**Results: interlayer binding energy, layer spacing, minimum direct gap and mean nearest-neighbour distance for sheets that contain selenium**

Below are the interlayer binding energy, layer spacing, minimum direct gap and mean nearest-neighbour distance for 13 sheets that contain selenium. All values are my own calculations, done with LDA in GPAW.

```
crystal                             form  binding energy of the two layers (J/m²)  layer spacing (Å)  minimum direct gap (eV)  mean nearest-neighbour distance (Å)
In2SeS               parallel, S over Se                                    0.067             8.8579                     1.41                               2.5520
Bi2Te2Se         turned 180°, Te over Bi                                    0.260             9.9750                     0.55                               3.0158
WSeS                 parallel, S over Se                                    0.080             6.9566                     1.25                               2.4262
GaSe             turned 180°, Se over Ga                                    0.144             7.8906                     1.64                               2.4292
MoSe2            turned 180°, Se over Mo                                    0.225             6.3596                     1.58                               2.4989
WSe2       turned 180°, Se over a hollow                                    0.152             6.5637                     1.73                               2.5069
HfSeS                parallel, S over Hf                                    0.153             6.0346                     1.35                               2.5514
BiAsTeSe2        turned 180°, Te over Se                                    0.119            10.3510                     0.70                               2.7977
GeSe             turned 180°, Ge over Ge                                    0.238             4.1627                     1.53                               2.5198
GaInSe2       parallel, Se over a hollow                                    0.155             8.0206                     1.14                               2.5295
Ga2SeS               parallel, S over Se                                    0.063             8.4612                     2.00                               2.3830
Sb2TeSe2         turned 180°, Se over Se                                    0.264             9.6182                     0.38                               2.8731
WTeSe                parallel, Se over W                                    0.220             6.6351                     1.09                               2.5735
```

As a rule in this table, a larger minimum direct gap goes together with a smaller mean nearest-neighbour distance. An exception is WSe2: its minimum direct gap is larger than that of WSeS (1.73 eV against 1.25 eV), yet its mean nearest-neighbour distance is larger (2.5069 Å against 2.4262 Å). Averaged over the 4 crystals that contain tellurium, the minimum direct gap is 0.68 eV. For the rest it is 1.51 eV.